Crystals that contain magnesium and their minimum direct gaps

We used VASP with HSEsol to calculate the minimum direct gaps of 14 crystals that contain magnesium. The table shows the values. Structural relaxation had been done with PBEsol before these calculations. The mean atomic mass follows directly from the formula and was not calculated.

| crystal | structure | minimum direct gap (eV) | mean atomic mass (u) |
|---|---|---|---|
| MgCdAsCl | P-6m2 | 0.487 | 61.77 |
| MgHgTeSe | R3m | 0.633 | 107.87 |
| MgHg2Te3 | I-4m2 | 0.800 | 134.71 |
| MgHgSe2 | P3m1 | 1.055 | 95.71 |
| BaMgGe | half-Heusler | 1.120 | 78.09 |
| Mg2Ge | antifluorite | 1.698 | 40.41 |
| Mg3P2 | P-3m1 | 2.553 | 26.97 |
| Mg2Si | antifluorite | 2.566 | 25.56 |
| MgZn2SeS2 | P3m1 | 2.844 | 49.69 |
| MgTe | P6_3mc | 3.148 | 75.95 |
| MgTiAl2O6 | R-3 | 5.104 | 22.21 |
| LiMgPO4 | Pnma | 7.419 | 18.03 |
| MgSiO3 | R-3 | 8.043 | 20.08 |
| MgF2 | rutile | 9.258 | 20.77 |

Crystals with a larger minimum direct gap mostly have a lower mean atomic mass. The tendency does not hold for MgHgSe2 and MgCdAsCl. Although the minimum direct gap of MgHgSe2 is larger (1.055 eV against 0.487 eV), its mean atomic mass is higher (95.71 u against 61.77 u). The minimum direct gap ranges from 0.487 eV for MgCdAsCl to 9.258 eV for MgF2. Averaged over the 3 crystals that contain oxygen, the minimum direct gap is 6.855 eV. The other crystals average 2.378 eV.